**Computed formation energy, volume per atom and Fermi velocity for crystals that contain titanium**

For 9 crystals that contain titanium we calculated the formation energy, volume per atom and Fermi velocity with RPBE, using SIESTA. The results are collected in the table below.

| crystal | structure | formation energy (eV/atom) | volume per atom (Å³) | mean Fermi velocity (×10⁵ m/s) |
|---|---|---|---|---|
| TiNbN2 | P4/mmm | -1.384 | 10.47 | 7.88 |
| HfTiN2 | P4/mmm | -1.750 | 11.02 | 7.16 |
| ZrTiN2 | P4/mmm | -1.740 | 11.22 | 7.07 |
| HfTiCN | P4/mmm | -1.329 | 11.42 | 6.31 |
| TiMoN | P3m1 | -0.880 | 12.52 | 4.63 |
| TiAl2 | P-3m1 | -0.156 | 16.94 | 3.76 |
| TiTaC | R3m | -0.629 | 13.90 | 3.46 |
| TiCuRuW | P4mm | 0.059 | 14.79 | 3.14 |
| TiCuIrW | P4mm | -0.081 | 14.94 | 2.16 |

TiNbN2 shows the highest Fermi velocity (7.88 ×10⁵ m/s) and TiCuIrW the lowest (2.16 ×10⁵ m/s). A higher Fermi velocity is, on the whole, accompanied by a lower formation energy. The comparison of TiNbN2 with HfTiN2 runs counter to this trend. Although TiNbN2 has the higher Fermi velocity of the two (7.88 ×10⁵ m/s against 7.16 ×10⁵ m/s), its formation energy is higher (-1.384 eV/atom against -1.750 eV/atom). The 5 crystals that contain nitrogen have a mean Fermi velocity of 6.61 ×10⁵ m/s, compared with 3.13 ×10⁵ m/s for the remainder.